A comparison of formation energy and maximum atomic spin moment across crystals of space group C222

Calculations with PBEsol, performed in Quantum ESPRESSO 7.5, provide the formation energy and maximum atomic spin moment of the 8 crystals of space group C222 gathered in the following table. The mean atomic mass listed in the table follows from the formula alone and was not computed.

```
crystal      formation energy (eV/atom)  mean atomic mass (u)  max. spin moment of an atom (μB)
Fe5Ni3                           0.0162                 56.91                               2.6
Hf2VWO8                         -2.8097                 59.98                               1.6
TaNbV2O8                        -2.5806                 41.98                               1.4
ZrHfV2O8                        -2.9041                 41.63                               0.8
HfTiV2O8                        -2.8464                 38.02                               0.8
Zr2CoNi3Si4                     -0.8740                 52.98                               0.5
Hf2CoNi3Si4                     -0.8109                 70.43                               0.5
HfTi2WO8                        -2.8619                 48.84                               0.3
```

In terms of formation energy, the table spans from ZrHfV2O8, at -2.9041 eV/atom, up to Fe5Ni3, at 0.0162 eV/atom. A higher formation energy generally goes along with a higher mean atomic mass in this set. An example of an exception is provided by Zr2CoNi3Si4 and Hf2VWO8. The formation energy is higher for Zr2CoNi3Si4 (-0.8740 eV/atom) than for Hf2VWO8 (-2.8097 eV/atom), but the mean atomic mass is lower for Zr2CoNi3Si4, at 52.98 u against 59.98 u. Consider Hf2VWO8 and HfTiV2O8: their formation energies nearly coincide (-2.8097 eV/atom and -2.8464 eV/atom), whereas the mean atomic mass is 59.98 u for the former and 38.02 u for the latter. Calculations of this kind do not show whether all of these crystals can be made, and some of them exist only on paper.